### Table of volume per atom and density for crystals of space group Pmm2

For 7 crystals of space group Pmm2, this entry gives volume per atom and density as obtained from PBE calculations in VASP 6.6.1. The mean atomic mass is not a calculated result. It follows from the chemical formula.

```
crystal,volume per atom (Å³),density (g/cm³),mean atomic mass (u)
KYPt2Sb2,24.44,8.624,126.95
Cu6GeSn,13.80,8.612,71.58
Cu6SiSn,13.41,8.173,66.01
PtIr2RuSi8,15.67,7.992,75.44
TaNb3P4,15.96,7.591,72.95
LiZrNbCo,15.84,6.553,62.50
SrHgPBr,31.98,5.181,99.77
```

In most cases, a crystal whose mean atomic mass is higher also has a larger volume per atom. Cu6GeSn runs against this tendency: its mean atomic mass of 71.58 u is higher than that of LiZrNbCo (62.50 u), yet its volume per atom, 13.80 Å³, is smaller than the 15.84 Å³ of LiZrNbCo. Usually, volumes calculated with PBE are a little too large, so the densities are a little too low.